Computed band gap, volume per atom and density for crystals of space group R-3m that contain cadmium

Calculated values, PBE+D3 in CP2K: band gap, volume per atom and density for 7 crystals of space group R-3m that contain cadmium, one row per crystal. I took the mean atomic mass from the formula, not from the calculations.

```
crystal  mean atomic mass (u)  band gap (eV)  volume per atom (Å³)  density (g/cm³)
K4CdAs2                 59.81           0.65                38.839             2.56
CdI2                   122.07           2.08                36.856             5.50
CdBr2                   90.74           2.73                29.561             5.10
CdCl2                   61.10           3.34                25.374             4.00
Cd                     112.41           0.00                23.382             7.98
Cd2SeS                  83.96           0.00                21.679             6.43
AlCd                    69.70           0.00                19.306             5.99
```

I see a tendency for the density to be lower where the band gap is larger. I note CdBr2 as an exception. Against K4CdAs2, it has the larger band gap (2.73 eV against 0.65 eV), while its density is higher (5.10 g/cm³ against 2.56 g/cm³).

Keep in mind that PBE+D3 band gaps generally come out below the measured ones.